## Electron affinity and ionisation energy across a set of sheets that contain magnesium

For 6 sheets that contain magnesium, we calculated the electron affinity and ionisation energy with PBEsol in GPAW, and the results are listed in the table. The structures used here had already been relaxed with another method, PBE.

| crystal | electron affinity (eV) | ionisation energy (eV) |
|---|---|---|
| MgCdHg2Br8 | 4.91 | 7.1 |
| MgHgBr4 | 4.92 | 7.0 |
| MgSnP2S6 | 3.97 | 5.8 |
| MgAu2SiS4 | 3.48 | 5.4 |
| MgSnO2 | 2.89 | 5.1 |
| MgPbO2 | 2.12 | 4.5 |

If we sort the table by electron affinity, MgHgBr4 comes out on top with 4.92 eV and MgPbO2 at the bottom with 2.12 eV. A larger electron affinity usually goes with a higher ionisation energy in this table. This is a tendency, and it has exceptions. The tendency does not hold everywhere. Take MgHgBr4 and MgCdHg2Br8: MgHgBr4 has the larger electron affinity, 4.92 eV against 4.91 eV, but its ionisation energy of 7.0 eV is lower than the 7.1 eV of MgCdHg2Br8.